The table below lists change in volume per atom, distance to the site's neighbours and maximum gap near the Fermi level for 8 point defects in crystals that contain zinc, all calculated with r2SCAN in the unnamed code.

| crystal | crystal structure | defect | change in volume (%) | mean distance to neighbours (Å) | max. gap near the Fermi level (eV) |
|---|---|---|---|---|---|
| ZnWO4 | P2/c | Se-doped, cell of 24 atoms | 26.90 | 2.3573 | 2.66 |
| ZnS | zinc blende | Br-doped, cell of 32 atoms | 3.32 | 2.6653 | 2.55 |
| ScZn3AlO6 | R3m | In-doped, cell of 44 atoms | 1.88 | 2.0993 | 2.13 |
| ZnCdHgS3 | Cm | Cl-doped, cell of 36 atoms | 1.79 | 2.7908 | 1.05 |
| ZnCdTe2 | P3m1 | Al-doped, cell of 36 atoms | 1.04 | 2.7263 | 1.00 |
| MgZn4CdO6 | Cm | Mn-doped, cell of 24 atoms | 0.95 | 2.0568 | 0.36 |
| ZnAg2SiTe4 | I-4 | Ga-doped, cell of 40 atoms | 0.14 | 2.6268 | 1.03 |
| ZnCd2Te3 | Imm2 | Ag-doped, cell of 30 atoms | -0.89 | 2.7704 | 1.22 |

Of all entries, Se-doped ZnWO4 has the largest change in volume per atom, at 26.90 %, and Ag-doped ZnCd2Te3 the smallest, at -0.89 %. The change in volume per atom and the maximum gap near the Fermi level tend to go up together: where the change in volume per atom is larger, the maximum gap near the Fermi level is mostly larger as well. Look at Al-doped ZnCdTe2 and Ag-doped ZnCd2Te3 to see that the rule is not strict: Al-doped ZnCdTe2 has a larger change in volume per atom (1.04 % against -0.89 %), but a smaller maximum gap near the Fermi level (1.00 eV against 1.22 eV). Among the crystals that contain oxygen, 3 in number, the mean change in volume per atom is 9.91 %. For the other crystals it is 1.08 %.